# Crystals of space group P3m1 compared by Debye temperature, volume per atom and density of states near the Fermi level

For 12 crystals of space group P3m1, the table gives Debye temperature, volume per atom and density of states near the Fermi level. Everything in it was computed with r2SCAN in the unnamed code. The mean atomic mass doesn't come out of the calculations at all. It is fixed by the formula.

| crystal | elastic Debye temperature (K) | mean atomic mass (u) | volume per atom (Å³) | DOS within 0.2 eV of the Fermi level (states/eV per atom) |
|---|---|---|---|---|
| AgRhRu2 | 390.4 | 103.23 | 14.471 | 1.0 |
| TaNbN | 438.6 | 95.95 | 13.505 | 0.4 |
| TaWMoP3 | 493.6 | 92.28 | 14.856 | 0.4 |
| ZrAl2W3C2 | 461.5 | 90.09 | 14.018 | 0.4 |
| Ta2VMoC2 | 484.0 | 88.80 | 12.737 | 0.4 |
| Al2InBiAs2 | 240.9 | 87.93 | 27.486 | 0.1 |
| TiTa3Al2C2 | 499.7 | 83.59 | 14.129 | 0.3 |
| Al2CuPt | 315.3 | 78.15 | 14.437 | 0.3 |
| ZrNbSi | 328.1 | 70.74 | 19.488 | 0.6 |
| Zr2TaC2N | 633.8 | 66.90 | 12.121 | 0.3 |
| Zr2MoC2N | 684.1 | 52.74 | 11.878 | 0.3 |
| TiNb2GeC4 | 468.8 | 44.29 | 13.377 | 0.4 |

Of all the crystals listed, Zr2MoC2N has the highest Debye temperature and Al2InBiAs2 the lowest Debye temperature: 684.1 K and 240.9 K, respectively. There is a general tendency for the Debye temperature to be lower where the volume per atom is larger, with some exceptions. TaWMoP3 doesn't fit that tendency. Its volume per atom is larger than that of TaNbN (14.856 Å³ against 13.505 Å³), yet its Debye temperature is higher (493.6 K against 438.6 K). TiTa3Al2C2 also goes against the trend when compared with TiNb2GeC4. Its volume per atom is larger at 14.129 Å³ against 13.377 Å³, while its Debye temperature is higher at 499.7 K against 468.8 K. For the 3 crystals that contain nitrogen, the mean Debye temperature is 585.5 K. For all the others it is 409.1 K.